## Calculated volume per atom, elastic constant C11 and shear modulus of crystals that contain indium

Below are calculated values of volume per atom, elastic constant C11 and shear modulus for 16 crystals that contain indium. All calculations used PET-MAD-S 1.6 in UPET.

| crystal | volume per atom (Å³) | C11 (GPa) | shear modulus (GPa) |
|---|---|---|---|
| AgInTe2 (I-42d) | 34.1 | 47.9 | 10.8 |
| MgIn (R-3m) | 22.7 | 59.7 | 17.3 |
| InSb (zinc blende) | 35.0 | 62.6 | 21.4 |
| GaInTe2 (P4/mmm) | 27.8 | 70.2 | 21.6 |
| ZrIn3 (Cu3Au type) | 22.4 | 71.4 | 12.5 |
| Ga3In2Sb5 (R3m) | 31.4 | 81.8 | 24.9 |
| In4Sb2AsP (P3m1) | 30.9 | 82.5 | 23.8 |
| AlIn4Sb2P3 (R3m) | 28.0 | 90.6 | 26.0 |
| Al3GaIn4Sb4As4 (R3m) | 28.8 | 92.1 | 25.8 |
| InCuAuSn (P3m1) | 20.5 | 93.9 | 18.3 |
| InAuPdSn (P3m1) | 21.2 | 113.5 | 23.6 |
| InAu2Sb (P-6m2) | 22.6 | 115.4 | 24.9 |
| Al2Ga2InAs5 (R3m) | 23.9 | 117.7 | 36.5 |
| GaInP2 (P3m1) | 22.9 | 123.3 | 38.2 |
| Lu6ZnInC2 (P4/mmm) | 20.9 | 196.1 | 69.0 |
| InPt6Bi (P4/mmm) | 16.9 | 233.9 | 58.0 |

The elastic constant C11 is highest for InPt6Bi, at 233.9 GPa, and lowest for AgInTe2, at 47.9 GPa. As a rule, the elastic constant C11 is higher for the crystals whose shear modulus is higher. One exception is Ga3In2Sb5 against InCuAuSn: Ga3In2Sb5 has the higher shear modulus (24.9 GPa against 18.3 GPa), yet its elastic constant C11 is lower (81.8 GPa against 93.9 GPa). Another deviation occurs between AlIn4Sb2P3 and InAuPdSn. The shear modulus is higher for AlIn4Sb2P3 (26.0 GPa) than for InAuPdSn (23.6 GPa), whereas the elastic constant C11 is lower for AlIn4Sb2P3 (90.6 GPa) than for InAuPdSn (113.5 GPa).

Whether all listed crystals can be made is not established by these calculations. Some are known only on paper.